Crystals of three elements compared by elastic constant C12 and volume per atom

This table holds calculated values of elastic constant C12 and volume per atom for 17 crystals of three elements. The calculations used PET-MAD-S 1.6 and were run in UPET.

```
crystal,structure,C12 (GPa),volume per atom (Å³)
RbAgS,P4/nmm,15,25.598
Al4Bi3As,P-4m2,19,29.783
Li2SiN2,I4/mmm,19,14.027
HgPbTe2,P3m1,22,41.339
LaIn2Sn,P4/mmm,35,26.659
Ag3SCl,R3,38,21.899
CuSbS2,P3m1,51,20.519
HfZn3Ga3,R-3m,53,17.819
In3Cd2Ag3,P-6m2,54,20.779
HgPb2S3,P-3m1,70,24.823
InIrBi,half-Heusler,75,23.124
MgGeN2,R3m,85,11.938
Cu2Hg3Pt3,P4mm,88,16.733
ScInN2,I4_1/amd,124,11.944
Sc2VN3,P-3m1,146,10.188
HfZnO3,R3c,147,11.552
HfTi2N3,I4/mmm,207,10.385
```

Crystals with a larger volume per atom mostly have a lower elastic constant C12. HgPb2S3 and Li2SiN2 go against this tendency. HgPb2S3 has the larger volume per atom (24.823 Å³ against 14.027 Å³), yet its elastic constant C12, 70 GPa, is higher than that of Li2SiN2, 19 GPa.